### Computed minimum direct gaps of selected crystals that contain titanium

I calculated the minimum direct gaps for 10 crystals that contain titanium with LDA, using ABINIT 10.8.3, and list the results below. All structures used here had first been relaxed with PBE. The mean atomic mass column comes from the formula alone, not from the calculations.

```json
[
  {"crystal": "TiSiC2", "structure": "P3m1", "minimum direct gap (eV)": 0.9, "mean atomic mass (u)": 25},
  {"crystal": "ZrTiPb2O6", "structure": "P4/mmm", "minimum direct gap (eV)": 1.7, "mean atomic mass (u)": 65},
  {"crystal": "SrTi2SnO6", "structure": "P4/mmm", "minimum direct gap (eV)": 1.7, "mean atomic mass (u)": 40},
  {"crystal": "Ba2ZrTiO6", "structure": "P4/mmm", "minimum direct gap (eV)": 1.9, "mean atomic mass (u)": 51},
  {"crystal": "SrTi2PbO6", "structure": "P4/mmm", "minimum direct gap (eV)": 2.0, "mean atomic mass (u)": 49},
  {"crystal": "Ba2ZrTiO6", "structure": "P4mm", "minimum direct gap (eV)": 2.0, "mean atomic mass (u)": 51},
  {"crystal": "ZrTi3O8", "structure": "P-4m2", "minimum direct gap (eV)": 2.2, "mean atomic mass (u)": 30},
  {"crystal": "BaSrTi2O6", "structure": "P4mm", "minimum direct gap (eV)": 2.3, "mean atomic mass (u)": 42},
  {"crystal": "Li2TiMoO6", "structure": "R3", "minimum direct gap (eV)": 2.7, "mean atomic mass (u)": 25},
  {"crystal": "PbTiO3", "structure": "P4mm", "minimum direct gap (eV)": 2.8, "mean atomic mass (u)": 61}
]
```

PbTiO3 has the largest minimum direct gap in the table, at 2.8 eV, and TiSiC2 the smallest, at 0.9 eV. The minimum direct gap and the mean atomic mass do not follow each other in any clear way here.